**Crystals with the zinc-blende structure: density and lattice parameter a**

The table lists 13 crystals with the zinc-blende structure together with their density and lattice parameter a, calculated with PET-OMat-S+D3(BJ) in UPET 0.3.1. The mean atomic mass is determined by the formula alone and requires no calculation.

| crystal | density (g/cm³) | mean atomic mass (u) | a (Å) |
|---|---|---|---|
| SiC | 3.25 | 20 | 4.345 |
| BAs | 5.24 | 43 | 4.772 |
| BeS | 2.44 | 21 | 4.817 |
| ScN | 3.42 | 29 | 4.857 |
| BeSe | 4.38 | 44 | 5.110 |
| CuCl | 4.37 | 49 | 5.319 |
| AlAs | 3.71 | 51 | 5.670 |
| GaAs | 5.23 | 72 | 5.685 |
| CuI | 5.98 | 95 | 5.958 |
| ZnTe | 5.68 | 96 | 6.088 |
| InAs | 5.51 | 95 | 6.116 |
| HgSe | 7.86 | 140 | 6.182 |
| MgTe | 3.81 | 76 | 6.421 |

Crystals with a higher mean atomic mass tend to have a larger lattice parameter a as well. An exception is ZnTe compared with MgTe. Although ZnTe has the higher mean atomic mass, 96 u against 76 u, its lattice parameter a of 6.088 Å is smaller than the 6.421 Å of MgTe. With respect to the lattice parameter a, the extremes are MgTe at 6.421 Å and SiC at 4.345 Å. The series BAs 4.772 Å, AlAs 5.670 Å, GaAs 5.685 Å, InAs 6.116 Å differs in one element only, taken from successive periods of the same group. The lattice parameter a increases monotonically along it.